The data set covers 6 crystals of space group F-43m that contain nitrogen. For each of them the minimum optical phonon frequency, lattice parameter a and maximum zone-centre phonon frequency without LO shift were calculated in UPET with PET-OMAD-S, and the results are listed in the table.

```
crystal	min. optical phonon at Γ (cm⁻¹)	a (Å)	max. phonon at Γ, no LO shift (cm⁻¹)
CsRbW4N12	-223.4	10.5345	859
GeSn5N8	94.4	8.9110	759
ZrSn5N8	104.1	9.0561	775
HfSn5N8	104.8	9.0373	780
HfSi5N8	189.1	8.0118	1059
ZrSi5N8	228.6	8.0265	1048
```

Across the table, crystals with a higher minimum optical phonon frequency tend to have a smaller lattice parameter a, although the trend is not strict. One departure from this trend is ZrSn5N8: its minimum optical phonon frequency of 104.1 cm⁻¹ is higher than that of GeSn5N8 (94.4 cm⁻¹), yet its lattice parameter a, 9.0561 Å, is larger than the 8.9110 Å of GeSn5N8. Among the crystals listed, the largest lattice parameter a belongs to CsRbW4N12 (10.5345 Å) and the smallest lattice parameter a to HfSi5N8 (8.0118 Å).

Some frequencies in the phonon tables are listed as negative numbers. These represent imaginary frequencies, which indicate that the structure is not stable in this form.